**Calculated Fermi velocities of crystals of space group I4/mmm**

For 11 crystals of space group I4/mmm, we collect here the Fermi velocities as calculated with PW91 using FLEUR MaX-R8.1. The structures used here come from a prior relaxation with PBE. Unlike the other columns, the mean atomic mass comes from the formula alone rather than from the calculations.

```
crystal	mean Fermi velocity (×10⁵ m/s)	mean atomic mass (u)
Al	14.969	27.0
VAl3	2.110	33.0
Si2Sn	11.753	58.3
Cu	10.723	63.5
TiGa3	5.360	64.3
TiMo2	4.750	79.9
Ni2PdPt	2.566	104.7
TaGe2	7.695	108.7
In	14.245	114.8
WMo2	6.986	125.2
Pd2Pt	2.872	136.0
```

Within this table, the Fermi velocity and the mean atomic mass show no clear relation to each other. The Fermi velocity spans from 2.110 ×10⁵ m/s for VAl3 up to 14.969 ×10⁵ m/s for Al.